Computed maximum zone-centre phonon frequencies without LO shift in crystals that contain silicon

The table below lists the maximum zone-centre phonon frequencies without LO shift of 12 crystals that contain silicon, which I calculated with PET-OMat-S in UPET. I have included the mean atomic mass, but it was not calculated in the same sense as the other columns. It comes from the formula alone.

```
crystal      structure  mean atomic mass (u)  max. phonon at Γ, no LO shift (cm⁻¹)
Sc2Si2O7         Fd-3m                    23                                 839.8
SrNiSi2O6         C2/c                    30                                 997.0
WSiGeO6             P2                    42                                 968.1
Si5Sn2C             Pm                    49                                 668.0
Hf3Si3N8          R-3m                    52                                 836.2
CoNiPdIrSi8        R3m                    53                                 377.4
ZrRuSi2         Pmn2_1                    62                                 393.9
CoIr2Si6          Immm                    68                                 393.3
TiTaSiGe        Pmn2_1                    82                                 389.7
ZrTaSiGe        Pmn2_1                    93                                 391.5
CdW6SiSe6          P-6                   123                                 236.1
SiPbBi2            R3m                   163                                 215.3
```

Of the crystals in the table, SrNiSi2O6 has the highest maximum zone-centre phonon frequency without LO shift (997.0 cm⁻¹) and SiPbBi2 the lowest (215.3 cm⁻¹). Where the mean atomic mass is higher, the maximum zone-centre phonon frequency without LO shift is mostly lower. I would point to CoIr2Si6 and CoNiPdIrSi8 as a case that goes against this. Although CoIr2Si6 has the higher mean atomic mass (68 u, compared with 53 u), its maximum zone-centre phonon frequency without LO shift (393.3 cm⁻¹) is higher than that of CoNiPdIrSi8 (377.4 cm⁻¹). The mean atomic mass hardly separates Hf3Si3N8 from CoNiPdIrSi8, at 52 u and 53 u, while the maximum zone-centre phonon frequency without LO shift does, at 836.2 cm⁻¹ and 377.4 cm⁻¹. Splitting the table into the 3 crystals that contain oxygen and the rest, I find mean values of maximum zone-centre phonon frequency without LO shift of 935.0 cm⁻¹ and 433.5 cm⁻¹.